### Gap between filled and empty levels and maximum atomic spin moment of point defects in crystals that contain nitrogen

Gap between filled and empty levels and maximum atomic spin moment of 9 point defects in crystals that contain nitrogen, from PBE calculations in GPAW 26.7.0.

| crystal | crystal structure | defect | gap between filled and empty levels (eV) | max. spin moment of an atom (μB) |
|---|---|---|---|---|
| Na3BN2 | P2_1/c | B interstitial, cell of 25 atoms | 0.417 | 0.078 |
| ScAlN2 | P3m1 | Al interstitial, cell of 49 atoms | 0.153 | 0.098 |
| Sn3N4 | P6_3/m | 6.25% C | 0.021 | 0.245 |
| AlN | zinc blende | 6.25% Zn | 0.000 | 0.075 |
| Si3N4 | P6_3/m | N vacancy (site 1 of 2), cell of 27 atoms | 0.000 | 0.109 |
| InAlN2 | P3m1 | 6.25% C | 0.000 | 0.163 |
| Ge3N4 | I-43d | In-doped, cell of 28 atoms | 0.000 | 0.040 |
| Sc4InN5 | Immm | N interstitial, cell of 31 atoms | 0.000 | 0.121 |
| Si3Ge3N8 | Imm2 | Ge vacancy (4-fold site), cell of 27 atoms | 0.000 | 0.001 |

Gap between filled and empty levels shows no clear dependence on maximum atomic spin moment among these crystals. Sn3N4 with 6.25% C has the largest maximum atomic spin moment (0.245 μB), and the Ge vacancy in Si3Ge3N8 has the smallest maximum atomic spin moment (0.001 μB).